Using SIESTA 5.4.2 with PBEsol, we calculated the volume per atom and density of states near the Fermi level of 10 crystals that contain germanium. The results are tabulated here.

| crystal | volume per atom (Å³) | DOS within 0.2 eV of the Fermi level (states/eV per atom) |
|---|---|---|
| GeC (NiAs type) | 10.83 | 0.30 |
| ZnCr6GeC2 (P4/mmm) | 11.06 | 1.01 |
| Ni3WSi3Ge (Pm) | 12.95 | 0.41 |
| Ni3PtGe4 (Cmmm) | 13.56 | 0.51 |
| NbW2Si4Ge2 (C2/m) | 14.28 | 0.28 |
| Ta3CoPd2Ge3 (Amm2) | 15.03 | 0.74 |
| Pt6SiGe2 (P-6) | 15.05 | 0.22 |
| Zn2Ge (cubic Laves) | 15.85 | 0.29 |
| NaLaAl2Ge2 (Pmm2) | 23.19 | 0.35 |
| RbLaAl2Ge2 (Pmm2) | 25.64 | 0.47 |

The largest volume per atom in the table belongs to RbLaAl2Ge2 (25.64 Å³), the smallest to GeC (10.83 Å³). Within this table, volume per atom gives little indication of density of states near the Fermi level.